Computed surface energy, band gap and electron affinity of selected films that contain cadmium

This table reports calculated surface energy, band gap and electron affinity for 12 films that contain cadmium. The calculations used PBEsol in Quantum ESPRESSO 7.5.

| crystal | crystal structure | film | surface energy (J/m²) | band gap (eV) | electron affinity (eV) |
|---|---|---|---|---|---|
| Mg2ZnCdO4(110) | P4mm | 8.8 Å | 0.64 | 1.22 | 3.61 |
| CdS(110) | zinc blende | 8.2 Å | 0.42 | 1.64 | 4.34 |
| ZnCd4Se3S2(100) | Imm2 | 4.2 Å | 0.31 | 2.06 | 3.77 |
| Cd2PCl(11-20) | P3m1 | 4.3 Å | 0.19 | 1.95 | 3.77 |
| SrCdF4(11-20) | R-3m | 4.0 Å | 0.43 | 4.43 | 2.72 |
| CdPbS2(100) | Pmn2_1 | 7.7 Å | 0.34 | 1.58 | 3.69 |
| ZnCd2SeS2(100) | Imm2 | 4.1 Å | 0.34 | 2.16 | 3.72 |
| CsCdBr3(10-10) | P6_3/mmc | 19.8 Å | 0.08 | 2.93 | 2.82 |
| HgCdSe2(11-20) | P3m1 | 4.3 Å | 0.20 | 1.72 | 3.92 |
| ZnCdNCl(11-20) | R3m | 5.2 Å | 0.48 | 0.98 | 4.06 |
| CdPbO2(010) | P2_1/m | 6.0 Å | 0.44 | 1.97 | 3.03 |
| MgZnCd2S4(11-20) | P3m1 | 4.0 Å | 0.38 | 2.77 | 3.56 |

The smallest electron affinity in the table is that of SrCdF4(11-20) (2.72 eV), and the largest electron affinity is that of CdS(110) (4.34 eV). Across the table, band gap and electron affinity tend to run in opposite directions: crystals with a larger band gap mostly have a smaller electron affinity.

ZnCd4Se3S2(100) and Mg2ZnCdO4(110) run counter to this trend. The band gap is 2.06 eV for ZnCd4Se3S2(100) and 1.22 eV for Mg2ZnCdO4(110), whereas the electron affinity is 3.77 eV and 3.61 eV, so that the electron affinity of ZnCd4Se3S2(100) is larger despite its larger band gap. Another exception is found in Cd2PCl(11-20) relative to CdPbS2(100): the band gap is larger for Cd2PCl(11-20) (1.95 eV versus 1.58 eV), whereas the electron affinity is larger for Cd2PCl(11-20) (3.77 eV versus 3.69 eV).